Calculated density, band gap, formation energy and mean nearest-neighbour distance of 9 crystals that contain zinc are given below. Method: PBEsol. Program: VASP.

```
crystal       structure  density (g/cm³)  band gap (eV)  formation energy (eV/atom)  mean nearest-neighbour distance (Å)
Zn3Te2Se          P-3m1            6.918          0.000                     -0.2294                                2.738
Zn2InAgTe4        I-42m            5.899          0.554                     -0.3029                                2.675
Mg2Zn2Te3Se          Pm            4.595          0.748                     -0.6290                                2.604
ZnSnSbAs     I2_12_12_1            5.647          0.000                     -0.0600                                2.555
Zn3HgTe3S          Pmm2            6.203          0.501                     -0.3749                                2.502
MgZn2S3             R3m            3.426          2.310                     -0.9992                                2.339
MgZn5S6            Pmm2            3.807          2.214                     -0.9079                                2.330
TiZn2GeO6            R3            5.839          2.565                     -2.0469                                1.902
TiZn2SiO6            R3            5.401          2.627                     -2.3365                                1.847
```

The table shows a tendency toward a larger mean nearest-neighbour distance in crystals with a higher formation energy. Compare ZnSnSbAs and Zn2InAgTe4: formation energy -0.0600 eV/atom against -0.3029 eV/atom, mean nearest-neighbour distance 2.555 Å against 2.675 Å. Here the higher formation energy comes with a mean nearest-neighbour distance that is smaller. Zn3Te2Se has the largest mean nearest-neighbour distance in the table (2.738 Å), TiZn2SiO6 the smallest (1.847 Å).

Not all of these crystals are known to be makeable. Calculations of this kind cannot show this, and some exist only on paper.